### Longitudinal speed of sound and density of states near the Fermi level for crystals of space group P4/mmm

Each row holds one of 7 crystals of space group P4/mmm. The columns give the longitudinal speed of sound and density of states near the Fermi level, calculated with PBEsol in Quantum ESPRESSO 7.5.

| crystal | longitudinal speed of sound (km/s) | DOS within 0.2 eV of the Fermi level (states/eV per atom) |
|---|---|---|
| ZnNiPt2 | 4.55 | 1.0 |
| SrAgO2 | 5.22 | 0.2 |
| Cd3BN3 | 4.78 | 0.1 |
| Ga2CoRu | 5.87 | 0.6 |
| ZrHfC2 | 7.06 | 0.1 |
| TaW2Mo | 5.22 | 0.4 |
| TiVC2 | 10.32 | 0.4 |

No clear link between the density of states near the Fermi level and the longitudinal speed of sound appears in these data.